# Crystals of two elements: calculated volume per atom and density

The following table summarises calculated volume per atom and density for 7 crystals of two elements, obtained with PBE+D3M(BJ) in GPAW. The mean atomic mass given in the table is not a calculated result but follows directly from the chemical formula.

| crystal | structure | mean atomic mass (u) | volume per atom (Å³) | density (g/cm³) |
|---|---|---|---|---|
| SiO2 | R32 | 20.0 | 16.16 | 2.058 |
| WS2 | P6_3/mmc | 82.7 | 16.11 | 8.519 |
| MgSe | zinc blende | 51.6 | 24.75 | 3.465 |
| NaCl | CsCl type | 29.2 | 18.06 | 2.687 |
| TiSe | CsCl type | 63.4 | 14.35 | 7.339 |
| TiSi2 | P6/mmm | 34.7 | 12.63 | 4.559 |
| PdTe | NiAs type | 117.0 | 19.58 | 9.923 |

The density and the mean atomic mass broadly rise together. Where the density is higher, the mean atomic mass is usually higher too. A counterexample is provided by TiSi2, whose density of 4.559 g/cm³ is higher than the 3.465 g/cm³ of MgSe, while its mean atomic mass of 34.7 u is lower than that of MgSe, which is 51.6 u.

Why is MgSe less dense than TiSi2, when its atoms are heavier? The explanation lies in the volumes: each atom of MgSe occupies 24.75 Å³, each atom of TiSi2 only 12.63 Å³, and since density is mean atomic mass over volume per atom, this difference decides the outcome. The two ends of the range in density are marked by PdTe, with 9.923 g/cm³, and by SiO2, with 2.058 g/cm³.